In this example, 16 crystals of space group P3m1 that contain tellurium are compared. Their density, mean nearest-neighbour distance and density of states near the Fermi level were calculated with LDA, using VASP 6.6.1.

| crystal | density (g/cm³) | mean nearest-neighbour distance (Å) | DOS within 0.2 eV of the Fermi level (states/eV per atom) |
|---|---|---|---|
| TiMoTeS3 | 5.37 | 2.447 | 0.67 |
| Zr2TeSeS2 | 5.39 | 2.646 | 0.57 |
| ZrMoTeS3 | 5.68 | 2.525 | 0.62 |
| GaIn2Te4 | 6.00 | 2.756 | 0.45 |
| Nb2TeSeS2 | 6.12 | 2.554 | 1.04 |
| GaGe2SbTe5 | 6.73 | 2.884 | 0.29 |
| AlCoTeSe | 6.76 | 2.507 | 0.63 |
| HfMoTeS3 | 6.92 | 2.510 | 0.60 |
| ScCoTeSe | 7.17 | 2.522 | 0.78 |
| GaAuTe2 | 7.35 | 2.636 | 0.37 |
| InCoTeSe | 7.49 | 2.575 | 0.41 |
| HfTeS | 7.70 | 2.619 | 0.26 |
| NbWTe2Se2 | 8.54 | 2.613 | 0.59 |
| PtMoTe2Se2 | 8.84 | 2.585 | 0.46 |
| Re2TeS3 | 8.95 | 2.431 | 0.81 |
| PtTeSe | 10.37 | 2.590 | 0.34 |

It can be seen that mean nearest-neighbour distance and density of states near the Fermi level mostly run in opposite directions: the crystals with a larger mean nearest-neighbour distance usually have a lower density of states near the Fermi level. An exception to this tendency is formed by Zr2TeSeS2 and PtTeSe. The mean nearest-neighbour distance of Zr2TeSeS2 is larger (2.646 Å against 2.590 Å), yet its density of states near the Fermi level (0.57 states/eV per atom) is higher than that of PtTeSe (0.34 states/eV per atom). If only the 3 crystals that contain gallium are considered, a mean density of states near the Fermi level of 0.37 states/eV per atom is obtained, compared with 0.60 states/eV per atom for the remaining crystals.